**Table of maximum atomic spin moment and density of states near the Fermi level for point defects in crystals that contain oxygen**

For 14 point defects in crystals that contain oxygen, the table gives the maximum atomic spin moment and density of states near the Fermi level as calculated with PBEsol in the unnamed code.

\begin{tabular}{lrrrr}
\hline
crystal & crystal structure & defect & max. spin moment of an atom (μB) & DOS within 0.4 eV of the Fermi level (states/eV per atom) \\
\hline
Sr2TiFeO6 & Fm-3m & Ca-doped, cell of 40 atoms & 1.523 & 0.29 \\
IrO2 & P4\_2/mnm & Cr-doped, cell of 24 atoms & 1.748 & 0.44 \\
SrRuP2O8 & C2/m & 12.5\% N & 0.432 & 0.24 \\
SrRuO3 & Imma & K-doped, cell of 30 atoms & 0.926 & 0.55 \\
VO2 & Pnma & 25\% Ru & 0.735 & 0.57 \\
CoPtO2 & R-3m & Au-doped, cell of 28 atoms & 0.445 & 0.40 \\
TiTa2O6 & C2/m & 4.17\% N & 0.556 & 0.46 \\
CaRuPb2O6 & R-3 & In-doped, cell of 30 atoms & 1.209 & 0.37 \\
BaRu2O6 & P-31m & Fe-doped, cell of 27 atoms & 1.712 & 0.44 \\
Ba2RuPbO6 & I4/m & O vacancy (6-fold site), cell of 29 atoms & 1.525 & 0.27 \\
BaCu3O4 & Cmmm & Al-doped, cell of 32 atoms & 0.291 & 0.31 \\
CrAg2O2 & P-3m1 & Cr vacancy, cell of 34 atoms & 1.869 & 0.36 \\
Li2NbOsO6 & R-3 & V-doped, cell of 40 atoms & 0.508 & 0.35 \\
Sr3Fe2CuO6 & P4/mmm & O interstitial, cell of 49 atoms & 3.041 & 0.37 \\
\hline
\end{tabular}

In the table, the highest density of states near the Fermi level belongs to VO2 with 25% Ru (0.57 states/eV per atom) and the lowest density of states near the Fermi level to SrRuP2O8 with 12.5% N (0.24 states/eV per atom). No evident pattern links the maximum atomic spin moment to the density of states near the Fermi level among these crystals.